Values of maximum atomic spin moment and substitution energy for point defects in crystals that contain cadmium

The table lists maximum atomic spin moment and substitution energy for 10 point defects in crystals that contain cadmium. All values were calculated with r2SCAN in the unnamed plane-wave code.

\begin{tabular}{lrrrr}
\hline
crystal & crystal structure & defect & max. spin moment of an atom (μB) & substitution energy (eV) \\
\hline
MnCdSe2 & Cm & P-doped, cell of 32 atoms & 4.295 & 2.07 \\
Cd2TeSe & P-4m2 & V-doped, cell of 32 atoms & 2.435 & 0.53 \\
CdSiP2 & I-42d & V-doped, cell of 40 atoms & 2.341 & 0.50 \\
Mg2CdSe3 & Cc & As-doped, cell of 36 atoms & 0.421 & 2.88 \\
CdTe & wurtzite & Sn-doped, cell of 36 atoms & 0.435 & 2.97 \\
Cd3Se2S & Cm & As-doped, cell of 36 atoms & 0.299 & 2.37 \\
CdSe & wurtzite & Cu-doped, cell of 36 atoms & 0.291 & 1.83 \\
CdAg2SiS4 & Pmn2\_1 & As-doped, cell of 32 atoms & 0.290 & 1.80 \\
CdCuAgSiS4 & I-4 & Sb-doped, cell of 32 atoms & 0.356 & 2.61 \\
Cd3Pd & Cu3Au type & Fe-doped, cell of 32 atoms & 2.922 & 1.97 \\
\hline
\end{tabular}

Of the crystals in the table, Sn-doped CdTe has the highest substitution energy, at 2.97 eV. The lowest substitution energy belongs to V-doped CdSiP2, at 0.50 eV. The substitution energy does not follow the maximum atomic spin moment in any clear way here.

Each defect is neutral. Atoms added or removed are taken from or given to the pure elements.